I computed the distance to the site's neighbours, substitution energy and change in volume per atom of 12 point defects in crystals that contain oxygen at the MACE-MPA-0 level with MACE, and the table below summarizes the values.

<table>
<tr><th>crystal</th><th>crystal structure</th><th>defect</th><th>mean distance to neighbours (Å)</th><th>substitution energy (eV)</th><th>change in volume (%)</th></tr>
<tr><td>HfSnO4</td><td>Cmmm</td><td>Y-doped, cell of 24 atoms</td><td>2.2462</td><td>2.4</td><td>3.2</td></tr>
<tr><td>CaO</td><td>rock salt</td><td>Br-doped, cell of 32 atoms</td><td>2.6762</td><td>4.3</td><td>5.1</td></tr>
<tr><td>MgPtO2</td><td>R-3m</td><td>Li-doped, cell of 28 atoms</td><td>1.8451</td><td>-0.6</td><td>0.2</td></tr>
<tr><td>PbO2</td><td>rutile</td><td>Se-doped, cell of 24 atoms</td><td>2.6951</td><td>2.3</td><td>5.7</td></tr>
<tr><td>MgZn3O4</td><td>P3m1</td><td>Cu-doped, cell of 32 atoms</td><td>2.0312</td><td>4.6</td><td>0.0</td></tr>
<tr><td>ZrHf3O8</td><td>Pmm2</td><td>Ta-doped, cell of 24 atoms</td><td>1.9385</td><td>2.1</td><td>-0.5</td></tr>
<tr><td>Y2O3</td><td>Ia-3</td><td>Ce-doped, cell of 40 atoms</td><td>2.2962</td><td>-0.1</td><td>0.5</td></tr>
<tr><td>HfO2</td><td>P4_2/nmc</td><td>La-doped, +0.75% biaxial strain in the (001) plane, cell of 24 atoms</td><td>2.3655</td><td>2.1</td><td>6.7</td></tr>
<tr><td>Mg5ZnO6</td><td>P2/m</td><td>Al-doped, cell of 48 atoms</td><td>1.9949</td><td>-1.3</td><td>0.1</td></tr>
<tr><td>SnC3O8</td><td>C2</td><td>Al-doped, cell of 24 atoms</td><td>1.7549</td><td>-5.6</td><td>12.1</td></tr>
<tr><td>GePbB2O6</td><td>R-3</td><td>In-doped, cell of 40 atoms</td><td>2.3838</td><td>0.8</td><td>-3.2</td></tr>
<tr><td>Mg3Zn3Se5O</td><td>R3</td><td>Cu-doped, cell of 24 atoms</td><td>1.9823</td><td>3.0</td><td>-1.2</td></tr>
</table>

Within this set, the substitution energy and the change in volume per atom vary without any evident connection.

The defect energies are for neutral defects, taking the pure elements as the source and sink of exchanged atoms.